The band gap on the k-point mesh and formation energy of crystals of space group Ama2

Calculations with PBE+U in VASP 6.6.1 have given us the band gap on the k-point mesh and formation energy of 11 crystals of space group Ama2, which are set out in the table below. Zero stands for any gap under 0.1 eV.

```
crystal      gap on the k-point mesh (eV)  formation energy (eV/atom)
K2Co2Ge2O7                           2.33                      −1.900
Mn2BiSb3O8                           1.60                      −1.818
Co2Ag2Si2O7                          1.53                      −1.945
Mn2Ag2Si2O7                          1.33                      −2.170
EuCdGeSe4                            1.29                      −1.155
CrNi2BiO6                            1.03                      −1.505
VAuO2                                0.85                      −1.701
Cr2SnO4                              0.63                      −1.753
Ni2PbSb3O8                           0.00                      −1.517
MnAg4O3                              0.00                      −0.635
Gd2Mn3Ru                             0.00                      −0.015
```

In most cases, the crystals whose band gap on the k-point mesh is larger are those whose formation energy is lower. Against this trend, EuCdGeSe4 combines a larger band gap on the k-point mesh than Cr2SnO4 (1.29 eV versus 0.63 eV) with a formation energy that is higher (−1.155 eV/atom versus −1.753 eV/atom). Among these crystals, Gd2Mn3Ru has the highest formation energy, at −0.015 eV/atom, while Mn2Ag2Si2O7 has the lowest, at −2.170 eV/atom.